**Computed shear modulus and formation energy for a set of crystals of space group P3m1**

The shear modulus and formation energy in this table belong to 13 crystals of space group P3m1 and result from calculations with PBE in VASP 6.6.1.

| crystal | shear modulus (GPa) | formation energy (eV/atom) |
|---|---|---|
| Si3Ge | 59.03 | 0.027 |
| In2SbAs | 20.58 | -0.149 |
| Ga3SbAs2 | 32.78 | -0.255 |
| Ga3In3AsP5 | 36.18 | -0.279 |
| AlIn5P6 | 33.35 | -0.282 |
| Cd2AsI | 5.84 | -0.310 |
| TiAlIr | 53.62 | -0.434 |
| ZnCdHgS3 | 19.53 | -0.487 |
| AlGa2P3 | 49.89 | -0.491 |
| Al2AsP | 42.00 | -0.546 |
| MgZnCdS3 | 21.39 | -0.930 |
| Li3LaSbP | 33.06 | -0.933 |
| MgHgO2 | 22.76 | -1.362 |

The shear modulus ranges from 5.84 GPa for Cd2AsI up to 59.03 GPa for Si3Ge. This set of crystals shows no clear link between formation energy and shear modulus. ZnCdHgS3 and AlGa2P3 have nearly the same formation energy (-0.487 eV/atom and -0.491 eV/atom) but clearly different shear moduli: 19.53 GPa and 49.89 GPa.